The table lists maximum zone-centre phonon frequency without LO shift and mean nearest-neighbour distance for 8 crystals of two elements, calculated with PET-OMAD-S in UPET.

\begin{tabular}{lrr}
\hline
crystal & max. phonon at Γ, no LO shift (cm⁻¹) & mean nearest-neighbour distance (Å) \\
\hline
Bi3Sb (Pm) & 114 & 3.02 \\
InTe (I4/mcm) & 182 & 3.00 \\
HgTe5 (Pmna) & 142 & 2.99 \\
NbAl2 (I4/mmm) & 316 & 2.74 \\
Re5As4 (I4/m) & 283 & 2.49 \\
Al2Cu (antifluorite) & 283 & 2.48 \\
SrC2 (I4/mmm) & 1856 & 1.75 \\
SiO2 (R32) & 1124 & 1.62 \\
\hline
\end{tabular}

No crystal in the table exceeds Bi3Sb in mean nearest-neighbour distance (3.02 Å), and none falls below SiO2 (1.62 Å). In this table, a higher maximum zone-centre phonon frequency without LO shift usually comes with a smaller mean nearest-neighbour distance. Not every pair fits. Although the maximum zone-centre phonon frequency without LO shift of NbAl2 is higher than that of Al2Cu (316 cm⁻¹, 283 cm⁻¹), its mean nearest-neighbour distance, 2.74 Å, is larger than the 2.48 Å of Al2Cu.